The lattice parameter a and band gap of crystals of space group Fm-3m that contain oxygen from calculation

Using SIESTA 5.4.2 and PBE, we determined the lattice parameter a and band gap of 19 crystals of space group Fm-3m that contain oxygen. The table summarizes these results.

| crystal | a (Å) | band gap (eV) |
|---|---|---|
| Sr2TiTaO6 | 8.01 | 0.000 |
| K2TaNbO6 | 8.05 | 1.656 |
| Ca2TiReO6 | 7.83 | 0.000 |
| ZrTiGe2O6 | 8.01 | 1.589 |
| Ca2HfGeO6 | 7.89 | 4.075 |
| TiRePb2O6 | 7.99 | 0.000 |
| Sr2ZrTiO6 | 8.11 | 2.358 |
| Ba2NbAlO6 | 8.05 | 2.904 |
| K2NbBiO6 | 8.33 | 0.000 |
| NaLiTa2O6 | 7.93 | 2.190 |
| Ba2TaBiO6 | 8.70 | 2.767 |
| Ba2AgIO6 | 8.59 | 0.000 |
| BaSrRu2O6 | 8.02 | 0.000 |
| Sr2CaMoO6 | 8.31 | 1.953 |
| Ba2TaAlO6 | 8.04 | 3.541 |
| Ca2TiTaO6 | 7.92 | 0.000 |
| BaSrZr2O6 | 8.41 | 3.123 |
| La2ScAlO6 | 7.87 | 3.177 |
| La2ScBiO6 | 8.56 | 0.407 |

We found no systematic connection between the band gap and the lattice parameter a here.

As is common for PBE, the calculated band gaps were expected to fall below measured values. It should be kept in mind that such calculations did not determine whether each of these crystals can be made, as some are purely hypothetical.